Density of states near the Fermi level and maximum atomic spin moment of point defects in crystals that contain molybdenum

The table lists the density of states near the Fermi level and maximum atomic spin moment of 10 point defects in crystals that contain molybdenum, calculated with r2SCAN in the unnamed plane-wave code.

| crystal | crystal structure | defect | DOS within 0.4 eV of the Fermi level (states/eV per atom) | max. spin moment of an atom (μB) |
|---|---|---|---|---|
| NbMoN2 | P-6m2 | Mn-doped, cell of 36 atoms | 0.37 | 3.90 |
| MoP | WC type | Fe-doped, cell of 36 atoms | 0.39 | 2.34 |
| Nb2Co7Mo4 | R3m | 25% Fe | 1.00 | 2.85 |
| TaWMo2N4 | P-6m2 | Mn-doped, cell of 32 atoms | 0.30 | 3.58 |
| MgMnMo2N4 | P-3m1 | 6.25% C | 0.18 | 3.97 |
| Co2NiMo2 | I4/mmm | Ga-doped, cell of 25 atoms | 0.79 | 1.77 |
| NiMoP2 | P6_3/mmc | Mn-doped, cell of 32 atoms | 0.32 | 2.59 |
| PtMo3 | Pm-3n | Co-doped, cell of 32 atoms | 0.96 | 1.86 |
| TiCrMo2B4 | Amm2 | N interstitial, cell of 25 atoms | 0.39 | 1.80 |
| MoN | P6_3/mmc | Mn-doped, −0.8% biaxial strain in the (0001) plane, cell of 32 atoms | 0.36 | 3.38 |

On the whole, the crystals whose density of states near the Fermi level is higher are those whose maximum atomic spin moment is smaller. The trend does not hold everywhere. Compared with the N interstitial in TiCrMo2B4, Nb2Co7Mo4 with 25% Fe has a higher density of states near the Fermi level (1.00 states/eV per atom against 0.39 states/eV per atom), but its maximum atomic spin moment is larger (2.85 μB against 1.80 μB).